For 12 nickel-doped crystals, the distance to the site's neighbours, gap between filled and empty levels, maximum atomic spin moment and change in volume per atom were computed with r2SCAN in the unnamed plane-wave code, and the results appear in the table.

```
crystal      crystal structure                      defect  mean distance to neighbours (Å)  gap between filled and empty levels (eV)  max. spin moment of an atom (μB)  change in volume (%)
PbTe                 rock salt  Ni-doped, cell of 32 atoms                            3.169                                      0.49                               1.3                -0.529
ZnSnP2                   I-42d  Ni-doped, cell of 40 atoms                            2.242                                      0.00                               1.0                -2.300
Cu2ZnSnS4                  I-4  Ni-doped, cell of 40 atoms                            2.233                                      0.00                               1.3                -2.114
MgO                  rock salt  Ni-doped, cell of 54 atoms                            2.111                                      3.37                               1.7                -0.135
K2Ag2SiGeO6                 C2  Ni-doped, cell of 36 atoms                            1.905                                      0.15                               0.9                 0.081
LiTaO3                     R3c  Ni-doped, cell of 40 atoms                            1.901                                      0.00                               0.2                -2.204
CuPN2                    I-42d  Ni-doped, cell of 32 atoms                            1.899                                      0.00                               1.6                 1.961
Ga4CdO7                   C2/c  Ni-doped, cell of 24 atoms                            1.849                                      1.44                               2.0                -0.018
Ga2O3                     C2/m  Ni-doped, cell of 30 atoms                            1.848                                      1.29                               1.9                -0.056
BN                    wurtzite  Ni-doped, cell of 72 atoms                            1.792                                      0.99                               1.6                 2.054
LiAuF6                     R-3  Ni-doped, cell of 32 atoms                            1.760                                      0.06                               0.4                -2.548
Ba2CuO2F                  R-3m  Ni-doped, cell of 42 atoms                            1.757                                      0.00                               0.8                -0.197
```

Where the maximum atomic spin moment was larger, the gap between filled and empty levels was usually larger too. A counterexample came from Ni-doped CuPN2 and Ni-doped K2Ag2SiGeO6: with 1.6 μB the maximum atomic spin moment of Ni-doped CuPN2 was larger than the 0.9 μB of Ni-doped K2Ag2SiGeO6, but its gap between filled and empty levels of 0.00 eV was smaller than 0.15 eV. Among these crystals, Ni-doped Ga4CdO7 had the largest maximum atomic spin moment, at 2.0 μB, and Ni-doped LiTaO3 the smallest, at 0.2 μB.